For 13 crystals of space group Cmmm that contain carbon, the mean nearest-neighbour distance and density were calculated with PBEsol. The calculations were performed with VASP, and the results are collected in the table. Mean atomic masses were obtained from the chemical formulas rather than from the calculations.

| crystal | mean atomic mass (u) | mean nearest-neighbour distance (Å) | density (g/cm³) |
|---|---|---|---|
| Hf4CN | 123.3 | 2.231 | 13.2 |
| SiSn2CO8 | 33.8 | 1.662 | 5.1 |
| ZrTa3C4 | 85.3 | 2.228 | 12.5 |
| Zr4CN | 65.2 | 2.266 | 6.7 |
| Ti4CN | 36.2 | 2.074 | 4.8 |
| HfTa2C3 | 96.1 | 2.232 | 14.1 |
| Sn3CO8 | 41.3 | 1.843 | 6.4 |
| Nb2V2CN3 | 42.7 | 2.100 | 7.3 |
| Si3CO8 | 18.7 | 1.688 | 4.1 |
| Ti4CN3 | 30.7 | 2.107 | 5.4 |
| Ti3CrC2N2 | 31.0 | 2.087 | 5.5 |
| Nb2W2CN3 | 75.9 | 2.142 | 12.1 |
| ScTi3C4 | 29.6 | 2.160 | 4.7 |

Where the density is higher, the mean nearest-neighbour distance is mostly larger too. Counter to this tendency, the mean nearest-neighbour distance of Sn3CO8 (1.843 Å) is smaller than that of ScTi3C4 (2.160 Å), even though the density of Sn3CO8 is higher (6.4 g/cm³ vs 4.7 g/cm³).

The mean nearest-neighbour distance varies non-monotonically down the group in the series Ti4CN 2.074 Å, Zr4CN 2.266 Å, Hf4CN 2.231 Å. With 2.266 Å, Zr4CN has the largest mean nearest-neighbour distance of all crystals in the table, whereas the mean nearest-neighbour distance of SiSn2CO8 is smallest, at 1.662 Å.